The table collects calculated defect formation energy, maximum shift of a host atom and outward shift of the neighbours for 15 oxygen vacancies. The method was SevenNet-0, and the program SevenNet.

| crystal | crystal structure | defect | defect formation energy (eV) | max. shift of a host atom (Å) | mean outward shift of neighbours (Å) |
|---|---|---|---|---|---|
| YAuO2 | P6_3/mmc | O vacancy, −1.5% biaxial strain in the (0001) plane, cell of 31 atoms | 3.9 | 1.005 | -0.2 |
| GeSn3O8 | P2/m | O vacancy (site 1 of 4), cell of 23 atoms | 3.9 | 0.210 | 0.1 |
| SiGeO4 | Pc | O vacancy (site 4 of 4), cell of 23 atoms | 4.2 | 0.486 | -0.3 |
| SrTiO3 | Amm2 | O vacancy (site 2 of 2), cell of 29 atoms | 5.0 | 0.245 | 0.1 |
| ZnAl4CdO8 | F-43m | O vacancy (next to 3 Al and 1 Cd), cell of 27 atoms | 5.3 | 0.772 | -0.1 |
| HfTiSi2O8 | P3 | O vacancy (site 4 of 4), cell of 35 atoms | 5.6 | 0.458 | -0.3 |
| MgZnO2 | Pmn2_1 | O vacancy (next to 3 Mg and 1 Zn), +2% biaxial strain in the (001) plane, cell of 31 atoms | 6.1 | 0.363 | -0.1 |
| LaLuO3 | P-3m1 | O vacancy (12-fold site), cell of 29 atoms | 6.2 | 0.247 | 0.0 |
| BaZrO3 | I4/mcm | O vacancy (site 1 of 2), cell of 29 atoms | 6.2 | 0.087 | 0.1 |
| ScAl2InO6 | P-3m1 | O vacancy (site 1 of 3), cell of 29 atoms | 6.5 | 0.208 | 0.2 |
| Sc3AlO6 | R3 | O vacancy (site 2 of 2), cell of 39 atoms | 6.9 | 0.233 | 0.1 |
| LaScO3 | Pnma | O vacancy (5-fold site), cell of 39 atoms | 6.9 | 0.128 | 0.1 |
| HfO2 | I4_1/amd | O vacancy, cell of 29 atoms | 7.1 | 0.075 | 0.0 |
| NaScO2 | R-3m | O vacancy, cell of 27 atoms | 7.3 | 0.110 | 0.1 |
| SiO2 | P4_2/mnm | O vacancy, cell of 23 atoms | 7.3 | 0.156 | 0.0 |

The largest maximum shift of a host atom in the table belongs to the O vacancy in YAuO2, at 1.005 Å, and the smallest to the O vacancy in HfO2, at 0.075 Å. There is a tendency for maximum shift of a host atom and defect formation energy to run in opposite directions: a larger maximum shift of a host atom generally comes with a lower defect formation energy. Compare the O vacancy in HfTiSi2O8 with the O vacancy in GeSn3O8. The maximum shift of a host atom of the O vacancy in HfTiSi2O8 is 0.458 Å, that of the O vacancy in GeSn3O8 0.210 Å, and yet the defect formation energy of the O vacancy in HfTiSi2O8 (5.6 eV) is higher than that of the O vacancy in GeSn3O8 (3.9 eV). A similar maximum shift of a host atom does not mean a similar defect formation energy. For the O vacancy in GeSn3O8 the values are 0.210 Å and 3.9 eV, for the O vacancy in ScAl2InO6 they are 0.208 Å and 6.5 eV. Each defect is taken to be neutral, and its energy is calculated for atoms exchanged with the pure elements.